### Lattice parameter c and lattice parameter b of crystals of space group P2_1/m that contain nitrogen

The table lists lattice parameter c and lattice parameter b for 7 crystals of space group P2_1/m that contain nitrogen. All values were calculated with PET-OMat-S in UPET 0.3.1.

| crystal | c (Å) | b (Å) |
|---|---|---|
| Ti3CN2 | 7.413 | 3.03 |
| ZrSi2N4 | 7.967 | 3.07 |
| Hf3CN2 | 7.919 | 3.24 |
| Zr3CN2 | 8.026 | 3.28 |
| Si2GeN4 | 7.825 | 2.98 |
| HfSi2N4 | 7.937 | 3.07 |
| BaTeCNCl | 10.106 | 4.65 |

As a rule, the entries with a larger lattice parameter c are also those with a larger lattice parameter b. ZrSi2N4 and Hf3CN2 go against this: ZrSi2N4 has the larger lattice parameter c of the two (7.967 Å against 7.919 Å), yet its lattice parameter b is smaller, 3.07 Å against 3.24 Å.